# Results for crystals that contain phosphorus: minimum direct gaps

For 7 crystals that contain phosphorus, the minimum direct gaps were calculated with PW91 in GPAW and are given below. Structure relaxation was done separately, with r2SCAN, before these calculations. The column for mean atomic mass is derived from the formula alone.

| crystal | mean atomic mass (u) | minimum direct gap (eV) |
|---|---|---|
| In3AsP2 (Imm2) | 80 | 0.2 |
| RuP4 (P2_1/c) | 45 | 0.9 |
| FeP2 (Pnnm) | 39 | 0.7 |
| Mg3P2 (Pn-3m) | 27 | 1.2 |
| AlPO4 (C222_1) | 20 | 5.9 |
| AlPO4 (P3_121) | 20 | 6.0 |
| AlPO4 (I-4) | 20 | 6.3 |

Across the table, the mean atomic mass largely falls as the minimum direct gap rises. The trend does not hold for RuP4 compared with FeP2. With a minimum direct gap of 0.9 eV against 0.7 eV, RuP4 still has the higher mean atomic mass, 45 u against 39 u. The largest minimum direct gap belongs to AlPO4 (I-4) and the smallest minimum direct gap to In3AsP2.